The 11 films that contain tellurium considered here were each calculated with WC, using GPAW, and their band gap and electron affinity are collected in the table. Prior to these calculations, all structures were relaxed with PBEsol.

| crystal | crystal structure | film | band gap (eV) | electron affinity (eV) |
|---|---|---|---|---|
| Sb4Te5Se(010) | C2/m | 8.5 Å | 0.59 | 4.17 |
| Mg2ZnHg2Te5(010) | Cm | 9.0 Å | 1.46 | 3.88 |
| Sn2Pb3Te3Se2(010) | Imm2 | 12.5 Å | 0.53 | 3.66 |
| MgZnTe2(11-20) | P3m1 | 4.4 Å | 3.02 | 2.84 |
| InTe(110) | C2/m | 12.4 Å | 0.20 | 4.79 |
| Ga10Hg5Te4Se6(010) | – | 9 Å, Te at the surface | 0.51 | 4.21 |
| Hg2TeSe(110) | – | 9 Å, Te at the surface | 0.48 | 4.32 |
| Mg3HgTe2S2(11-20) | P3m1 | 6.5 Å | 2.06 | 3.49 |
| Sb4Te3Se3(010) | C2/m | 4.2 Å | 1.32 | 3.54 |
| CdTe(10-10) | wurtzite | 4.0 Å | 1.95 | 3.35 |
| SnPbTe2(11-20) | R-3m | 9.0 Å | 0.69 | 3.79 |

Of all entries, InTe(110) has the largest electron affinity and MgZnTe2(11-20) the smallest electron affinity, at 4.79 eV and 2.84 eV respectively. The data suggest an inverse tendency: where the electron affinity is larger, the band gap is usually smaller. One departure from the trend concerns Mg2ZnHg2Te5(010) and Sn2Pb3Te3Se2(010). With 3.88 eV against 3.66 eV, Mg2ZnHg2Te5(010) has the larger electron affinity, but its band gap (1.46 eV) is larger than that of Sn2Pb3Te3Se2(010) (0.53 eV). Of the crystals in the table, 3 contain magnesium. Their electron affinity averages 3.40 eV, against 3.98 eV for the others.